**Computed band gaps: crystals that contain bismuth**

The table lists band gaps for 9 crystals that contain bismuth, calculated with LDA in FLEUR. These calculations use structures relaxed with PBE+D3(BJ). Unlike the other columns, the mean atomic mass follows from the formula alone.

| crystal | structure | mean atomic mass (u) | band gap (eV) |
|---|---|---|---|
| TaBiTe4 | P-6m2 | 150.05 | 0.000 |
| BiSbTe2 | P3m1 | 146.48 | 0.000 |
| YBiTe3 | R3m | 136.14 | 0.794 |
| NbBiI8 | C2/m | 131.71 | 0.207 |
| Bi4TeSe2S3 | Cm | 121.76 | 0.361 |
| InBiSe3 | R3m | 112.14 | 0.557 |
| Bi3SbS6 | R3m | 94.11 | 0.319 |
| BiClO | P4/nmm | 86.81 | 2.515 |
| CuBiCl4 | C2/m | 69.05 | 0.610 |

Where the mean atomic mass is higher, the band gap is usually smaller. Compared with Bi3SbS6, YBiTe3 has a higher mean atomic mass (136.14 u, 94.11 u) and still a larger band gap (0.794 eV, 0.319 eV).